We calculate the maximum atomic spin moment, degree of spin polarisation near the Fermi level and density of states near the Fermi level of 13 crystals that contain platinum with r2SCAN in VASP 6.6.1, and the following table reports the results. We take the crystal structures from relaxations carried out beforehand with PBEsol.

```
crystal             max. spin moment of an atom (μB)  degree of spin polarisation (%)  DOS within 0.2 eV of the Fermi level (states/eV per atom)
MnPt (P4/mmm)                                    4.0                             7.83                                                       0.26
Mn2FePt (Pmmm)                                   3.3                            18.83                                                       0.88
Fe2CoNi3Pt2 (Pmmm)                               3.2                            28.36                                                       0.42
FePd2Pt (F-43m)                                  3.5                            29.66                                                       0.59
MnFeNi5Pt (Pmm2)                                 3.7                            37.11                                                       0.46
Ni3Pd2Pt3 (P4mm)                                 1.0                            50.72                                                       0.94
Fe2Ni3Pt3 (Pmmm)                                 3.4                            55.72                                                       0.58
Co2PtRh (P2/m)                                   2.1                            56.44                                                       0.81
FeNiPt (P3m1)                                    3.1                            58.53                                                       0.76
FeNi6Pt (P4/mmm)                                 3.1                            67.65                                                       0.99
Co3Pt (Cu3Au type)                               2.0                            71.83                                                       0.74
FeNi4Pt (P3m1)                                   2.9                            73.35                                                       1.10
Ni5Pd2Pt (Cmmm)                                  0.9                            76.49                                                       1.21
```

Among these crystals, Ni5Pd2Pt has the highest density of states near the Fermi level, 1.21 states/eV per atom, and MnPt the lowest, 0.26 states/eV per atom. A larger maximum atomic spin moment tends to go with a lower density of states near the Fermi level in this table. Compare FeNi6Pt with Co3Pt. The maximum atomic spin moment of FeNi6Pt is larger (3.1 μB against 2.0 μB), while its density of states near the Fermi level is higher (0.99 states/eV per atom against 0.74 states/eV per atom).